## Volume per atom and density of crystals of space group Pmmn

Collected below are 11 crystals of space group Pmmn and their volume per atom and density, each value the result of a PBE calculation in VASP 6.6.1.

| crystal | volume per atom (Å³) | density (g/cm³) |
|---|---|---|
| Hf | 22.5 | 13.2 |
| Ag | 17.7 | 10.1 |
| Ni2PtSi3 | 12.8 | 8.6 |
| As | 20.6 | 6.0 |
| CdS | 20.8 | 5.8 |
| LaBe2 | 17.6 | 4.9 |
| GaAs | 26.3 | 4.6 |
| P | 18.9 | 2.7 |
| Be | 7.9 | 1.9 |
| SiF | 21.3 | 1.8 |
| NaAl | 25.1 | 1.7 |

GaAs tops the list for volume per atom with 26.3 Å³, while Be comes last with 7.9 Å³. In this table, volume per atom and density show no clear relation to each other. The rule behind every density here is short. Take the mean atomic mass in u, divide it by the volume per atom in Å³, and multiply by 1.6605 to get g/cm³.